**Crystals of two elements and their calculated mean nearest-neighbour distance, density of states near the Fermi level, maximum atomic spin moment and degree of spin polarisation near the Fermi level**

We used SIESTA 5.4.2 with PW91 to calculate the mean nearest-neighbour distance, density of states near the Fermi level, maximum atomic spin moment and degree of spin polarisation near the Fermi level of 10 crystals of two elements, and the table summarizes what came out.

| crystal | structure | mean nearest-neighbour distance (Å) | DOS within 0.2 eV of the Fermi level (states/eV per atom) | max. spin moment of an atom (μB) | degree of spin polarisation (%) |
|---|---|---|---|---|---|
| VN | zinc blende | 1.93 | 1.13 | 1.031 | 64.1 |
| CoRh | R-3m | 2.62 | 1.45 | 1.895 | 36.7 |
| CoPt | CsCl type | 2.61 | 1.67 | 1.983 | 87.5 |
| FeNi | R-3m | 2.52 | 0.91 | 2.613 | 65.4 |
| Fe2Ni | I4/mmm | 2.51 | 0.80 | 2.627 | 57.9 |
| FeCo3 | Cu3Au type | 2.51 | 1.01 | 2.679 | 70.0 |
| MnZn3 | Cu3Au type | 2.66 | 0.54 | 2.879 | 30.4 |
| MnZn | CsCl type | 2.59 | 0.56 | 3.014 | 0.9 |
| FePt | CsCl type | 2.66 | 1.40 | 3.120 | 78.1 |
| MnPt3 | Cu3Au type | 2.78 | 0.81 | 3.851 | 17.6 |

Across the table, the density of states near the Fermi level ranges from 0.54 states/eV per atom for MnZn3 to 1.67 states/eV per atom for CoPt. On the whole, crystals with a higher density of states near the Fermi level also tend to have a higher degree of spin polarisation near the Fermi level, although the trend is not without exceptions. A counterexample is CoRh, whose density of states near the Fermi level (1.45 states/eV per atom) is higher than that of FeNi (0.91 states/eV per atom) but whose degree of spin polarisation near the Fermi level (36.7 %) is lower than the value for FeNi (65.4 %). Fe2Ni and MnPt3 differ little in density of states near the Fermi level, at 0.80 states/eV per atom and 0.81 states/eV per atom, but clearly in degree of spin polarisation near the Fermi level, at 57.9 % and 17.6 %.